The table holds calculated distance to the site's neighbours and density of states near the Fermi level. It covers 12 point defects in crystals that contain iridium. The method is PBEsol, and the program is VASP 6.6.1.

```
crystal,crystal structure,defect,mean distance to neighbours (Å),DOS within 0.4 eV of the Fermi level (states/eV per atom)
IrO2,Pa-3,12.5% F,2.09,0.572
BaIr2B2,I4/mmm,"C-doped, cell of 25 atoms",2.09,0.292
BaIr2P2,I4/mmm,10% As,2.49,0.459
Co5Ir3,Fmm2,"16.7% Au, −3.6% biaxial strain in the (100) plane",2.58,1.208
AlIr,CsCl type,"Zn-doped, cell of 32 atoms",2.61,0.185
LiIr3,Imm2,6.67% Pd,2.68,0.660
Co2Pt3Ir,P-3m1,16.7% Pd,2.68,1.234
Ir,fcc,"Cu-doped, cell of 27 atoms",2.71,0.960
Ir3W,P6_3/mmc,"Mo-doped, cell of 24 atoms",2.73,0.564
Zr2Ir,I4/mcm,"Si-doped, cell of 24 atoms",2.77,1.161
HfIr3,Cu3Au type,"Zr-doped, cell of 32 atoms",2.78,0.728
LaIr3B2,P6/mmm,25% Ba,3.20,0.293
```

The density of states near the Fermi level ranges from 0.185 states/eV per atom for Zn-doped AlIr to 1.234 states/eV per atom for Co2Pt3Ir with 16.7% Pd. The distances to the site's neighbours and the densities of states near the Fermi level in this table are not clearly related.